With PBE in GPAW, the band gaps were calculated for 6 crystals that contain lead, and the table collects the results. The geometries come from an earlier relaxation with PBEsol. The mean atomic mass is not a result of the calculations but follows from the formula. Such calculations leave open whether each crystal here can actually be made, and a few are known only on paper.

| crystal | structure | mean atomic mass (u) | band gap (eV) |
|---|---|---|---|
| Si3SnPbC3 | P3m1 | 55.77 | 0.00 |
| MgZnPb3Te5 | Cm | 134.93 | 0.44 |
| SnPbTe2 | R-3m | 145.28 | 0.27 |
| Pb3Te2Se | I4/mmm | 159.30 | 0.34 |
| Si3SnPbC3 | Cm | 55.77 | 0.00 |
| SiSnPb | P3m1 | 118.00 | 0.00 |

Averaged over the 3 crystals that contain tellurium, the band gap is 0.35 eV, against 0.00 eV for the rest. On the whole, the mean atomic mass rises with the band gap, though not in every case. A counterexample is MgZnPb3Te5, whose band gap of 0.44 eV is larger than the 0.27 eV of SnPbTe2, while its mean atomic mass, 134.93 u, is lower than the 145.28 u found for SnPbTe2.